**Comparing maximum atomic spin moments among crystals that contain gallium**

The table summarizes PBE results from GPAW 26.7.0 for the maximum atomic spin moments of 7 crystals that contain gallium. The structures used here come from a prior relaxation with LDA. Note on the columns: the mean atomic mass is derived from the formula, not from the calculations.

<table>
<tr><th>crystal</th><th>structure</th><th>mean atomic mass (u)</th><th>max. spin moment of an atom (μB)</th></tr>
<tr><td>Cs2GaFeS4</td><td>C2</td><td>65.0</td><td>3.35</td></tr>
<tr><td>MnGaPt</td><td>P6_3/mmc</td><td>106.6</td><td>3.15</td></tr>
<tr><td>MnGa</td><td>P4/mmm</td><td>62.3</td><td>2.29</td></tr>
<tr><td>VGaAg2Te4</td><td>I-4</td><td>105.9</td><td>1.77</td></tr>
<tr><td>Ga4Fe2WMoGe4</td><td>I-42m</td><td>80.1</td><td>1.70</td></tr>
<tr><td>NbGa4Fe2WGe4</td><td>I-42m</td><td>79.8</td><td>1.69</td></tr>
<tr><td>CrGa4Fe2WGe4</td><td>I-42m</td><td>76.4</td><td>1.68</td></tr>
</table>

The largest maximum atomic spin moment in the table belongs to Cs2GaFeS4 (3.35 μB), and the smallest to CrGa4Fe2WGe4 (1.68 μB). The mean atomic mass does not follow the maximum atomic spin moment in any clear way across this set. Taken as a group, the 3 crystals that contain germanium show a mean maximum atomic spin moment of 1.69 μB. For the remaining crystals the mean is 2.64 μB.